Using PET-OMat-S as implemented in UPET, the elastic constant C33 and shear modulus of 10 crystals of space group I4/mmm were calculated. The results are shown below.

| crystal | C33 (GPa) | shear modulus (GPa) |
|---|---|---|
| YAg2B2C | 235.0 | 26.55 |
| ScAl8Co4 | 257.3 | 77.03 |
| Fe2CoPt5 | 272.8 | 97.43 |
| Sc2AlN3 | 365.1 | 153.16 |
| TaNb2W5 | 380.2 | 83.30 |
| Zr4CN3 | 470.7 | 147.54 |
| Ti4CN3 | 494.7 | 176.37 |
| ZrHf2CN2 | 494.7 | 157.72 |
| Hf4CN3 | 502.1 | 156.74 |
| Ti2Nb3N5 | 516.7 | 119.59 |

Where the elastic constant C33 is higher, the shear modulus is mostly higher as well. Ti2Nb3N5 goes against this trend. Its elastic constant C33 is higher than that of Ti4CN3, 516.7 GPa against 494.7 GPa. Yet its shear modulus is lower, 119.59 GPa against 176.37 GPa.